**Crystals of space group P3m1: maximum zone-centre phonon frequency without LO shift and mean nearest-neighbour distance**

Calculated values of the maximum zone-centre phonon frequency without LO shift and mean nearest-neighbour distance follow for 13 crystals of space group P3m1. The method is SevenNet-l3i5+D3(BJ), and the program is SevenNet. Mean atomic masses are obtained from the formulas, independently of any calculation.

| crystal | mean atomic mass (u) | max. phonon at Γ, no LO shift (cm⁻¹) | mean nearest-neighbour distance (Å) |
|---|---|---|---|
| Sn3SeS5 | 66.16 | 331 | 2.5999 |
| W2Mo2SeS7 | 71.91 | 464 | 2.4176 |
| In4Te2SeS | 103.19 | 231 | 2.7295 |
| CuAgCl2 | 60.58 | 268 | 2.3486 |
| HfSnSe3S | 94.36 | 306 | 2.6532 |
| LaYO3 | 55.16 | 483 | 2.3364 |
| Zn3In2Te6 | 108.31 | 188 | 2.6952 |
| Zn3PbTe4 | 114.22 | 183 | 2.6963 |
| Zn2PCl | 49.30 | 351 | 2.3451 |
| WMoSe2S2 | 83.64 | 419 | 2.4522 |
| Zn2Cd5HgSe8 | 95.32 | 206 | 2.5901 |
| ZnCd3Te2Se2 | 101.97 | 192 | 2.6563 |
| Sr2I3Br | 105.97 | 135 | 3.2008 |

- A higher mean atomic mass generally goes with a larger mean nearest-neighbour distance.
- Compare Zn3In2Te6 with In4Te2SeS: the mean atomic mass is 108.31 u and 103.19 u, so Zn3In2Te6 has the higher mean atomic mass. The mean nearest-neighbour distance of Zn3In2Te6 (2.6952 Å) is nevertheless smaller than that of In4Te2SeS (2.7295 Å).
- Likewise, Zn3PbTe4 has a higher mean atomic mass than Sr2I3Br (114.22 u vs. 105.97 u) and nevertheless a smaller mean nearest-neighbour distance (2.6963 Å vs. 3.2008 Å).
- Highest value of mean nearest-neighbour distance: Sr2I3Br, 3.2008 Å. Lowest value: LaYO3, 2.3364 Å.